We calculated the formation energy, band gap, mean nearest-neighbour distance and effective electron mass of 16 crystals that contain strontium with LDA in Quantum ESPRESSO. The table collects the results.

| crystal | structure | formation energy (eV/atom) | band gap (eV) | mean nearest-neighbour distance (Å) | electron mass (mₑ) |
|---|---|---|---|---|---|
| Sr2HfTiO6 | P4mm | -3.6454 | 2.64 | 2.06 | 0.621 |
| SrTiO3 | P4mm | -3.5792 | 1.88 | 2.07 | 0.530 |
| Sr2ScNbO6 | Amm2 | -3.4665 | 1.47 | 2.08 | 0.943 |
| Sr2HfTiO6 | P4/m | -3.6519 | 2.48 | 2.08 | 0.618 |
| BaSrZnMoO6 | R-3m | -2.7160 | 2.08 | 2.09 | 1.437 |
| BaSrHfTiO6 | Pmm2 | -3.6406 | 2.54 | 2.09 | 0.613 |
| BaSrZnMoO6 | F-43m | -2.7143 | 2.10 | 2.10 | 1.449 |
| BaSr2Ti3O9 | P-3m1 | -3.5536 | 1.82 | 2.10 | 0.530 |
| Ba2SrTi3O9 | P-3m1 | -3.5343 | 1.80 | 2.12 | 0.539 |
| SrCaZr2O6 | Imm2 | -3.6762 | 3.72 | 2.13 | 0.701 |
| BaSrZr2O6 | Amm2 | -3.6556 | 3.27 | 2.18 | 0.538 |
| SrCaHf2O6 | P4/mmm | -3.6632 | 3.72 | 2.19 | 0.473 |
| BaSrZrPbO6 | Pmmm | -2.8319 | 1.95 | 2.23 | 0.317 |
| SrAu2S4 | I4_1/a | -0.7884 | 0.77 | 2.43 | 0.981 |
| Sr2ClF3 | Pn-3m | -3.6153 | 5.70 | 2.62 | 0.489 |
| SrSe | rock salt | -2.1251 | 1.90 | 3.06 | 0.358 |

- Sr2ClF3 has the largest band gap in the table (5.70 eV), and SrAu2S4 has the smallest band gap (0.77 eV).
- Where the formation energy is higher, the band gap is mostly smaller.
- BaSrZnMoO6 (F-43m) runs against this tendency: its formation energy is higher than that of BaSr2Ti3O9 (-2.7143 eV/atom vs. -3.5536 eV/atom), but its band gap is larger (2.10 eV vs. 1.82 eV).
- Sr2HfTiO6 (P4/m) and Sr2ClF3 have nearly the same formation energy (-3.6519 eV/atom and -3.6153 eV/atom) but clearly different values of band gap (2.48 eV and 5.70 eV).